**Crystals of space group R3m: computed volume per atom and density**

The volume per atom and density of 10 crystals of space group R3m, calculated at the MACE-MPA-0+D3(BJ) level with MACE 0.3.16, are listed in the table. The mean atomic mass column is determined by the formula of each crystal, not by the calculations.

| crystal | mean atomic mass (u) | volume per atom (Å³) | density (g/cm³) |
|---|---|---|---|
| Bi4Te3S3 | 131.49 | 29.6 | 7.4 |
| In5Sb2As3 | 104.24 | 31.1 | 5.6 |
| MoSe2 | 84.63 | 20.2 | 7.0 |
| In2PN | 68.66 | 20.4 | 5.6 |
| Li4Ga3InSe8 | 61.47 | 23.5 | 4.3 |
| Zn5Se2S3 | 58.10 | 20.8 | 4.6 |
| ZnAlTlO4 | 51.53 | 12.0 | 7.1 |
| Ga2PN | 46.11 | 15.6 | 4.9 |
| MgZn2Ga2O6 | 35.50 | 11.3 | 5.2 |
| Al2PN | 24.74 | 14.8 | 2.8 |

Among the crystals listed, In5Sb2As3 exhibits the largest volume per atom, at 31.1 Å³, while MgZn2Ga2O6 exhibits the smallest, at 11.3 Å³. A higher mean atomic mass is generally accompanied by a larger volume per atom, although the trend is not strict. An exception is provided by MoSe2 and Li4Ga3InSe8: MoSe2 has the higher mean atomic mass (84.63 u against 61.47 u), yet its volume per atom is smaller (20.2 Å³ against 23.5 Å³). Averaged over the 3 crystals that contain zinc, the volume per atom amounts to 14.7 Å³. The average over the rest of the table is 22.2 Å³.